### Computed Poisson's ratio and band gap of crystals of two elements

Below are the Poisson's ratio and band gap of 8 crystals of two elements. These were computed, not measured. We used rSCAN as run in VASP 6.6.1. The mean atomic mass came from the formula alone, not from the calculations.

```
crystal	structure	Poisson's ratio	mean atomic mass (u)	band gap (eV)
PbS	rock salt	0.2680	119.6	0.66
HfRu	CsCl type	0.2825	139.8	0.00
HfPt	CsCl type	0.4136	186.8	0.00
Si2Ge	I4_1/amd	0.2049	42.9	0.64
SiC	zinc blende	0.1527	20.0	1.74
ZrN	rock salt	0.2476	52.6	0.00
SiGe	zinc blende	0.2017	50.4	0.78
TiPd3	Cu3Au type	0.2953	91.8	0.00
```

HfPt had the highest Poisson's ratio in the table, 0.4136. SiC had the lowest, 0.1527. A higher Poisson's ratio generally went with a higher mean atomic mass. This was a tendency, not a strict rule. The tendency failed for Si2Ge and SiGe. Si2Ge had a higher Poisson's ratio (0.2049 against 0.2017). But its mean atomic mass of 42.9 u was lower than the 50.4 u of SiGe. The 3 crystals that contain silicon had a mean Poisson's ratio of 0.1864. The others averaged 0.3014.